Single layers and their band gap and electron affinity

This table holds the band gap and electron affinity of 7 single layers. The numbers come from PBEsol calculations run in CP2K 2026.2. We did not relax the structures with the same method. The relaxation was done before, with PBE.

```
crystal	band gap (eV)	electron affinity (eV)
Zr2TeSe3	0.24	5.499
Bi2SeS2	1.24	3.980
P2SeS2	2.14	3.835
As2SeS2	1.94	3.800
WS2	1.82	3.943
PtS2	1.75	4.547
Sb2SeS2	1.71	3.839
```

Compare the electron affinity and band gap columns. Mostly, where the electron affinity is larger, the band gap is smaller. Compare P2SeS2 (electron affinity 3.835 eV, band gap 2.14 eV) with As2SeS2 (electron affinity 3.800 eV, band gap 1.94 eV). P2SeS2 has the larger electron affinity, yet the larger band gap. The electron affinity spans from 3.800 eV for As2SeS2 to 5.499 eV for Zr2TeSe3.